The minimum direct gaps of crystals that contain rubidium

The following table holds results for 6 crystals that contain rubidium, namely their minimum direct gaps. These were computed with HSE06@PBE in GPAW. The calculations start from structures that were relaxed earlier with PBEsol. The mean atomic mass is taken from the formula of each crystal and does not come from the calculations.

| crystal | mean atomic mass (u) | minimum direct gap (eV) |
|---|---|---|
| CsRbSr2I6 (P4/mmm) | 115.5 | 4.7 |
| Rb2SeI3Cl3 (R3m) | 81.9 | 2.3 |
| CsRbCl2 (P4/mmm) | 72.3 | 6.2 |
| CsRbO2 (Imm2) | 62.6 | 3.5 |
| Rb2MoO4 (spinel) | 47.3 | 6.5 |
| RbInH8N4 (P4/n) | 18.9 | 4.0 |

The minimum direct gap ranges from 2.3 eV for Rb2SeI3Cl3 to 6.5 eV for Rb2MoO4. For these crystals, the mean atomic mass does not follow the minimum direct gap in any clear way.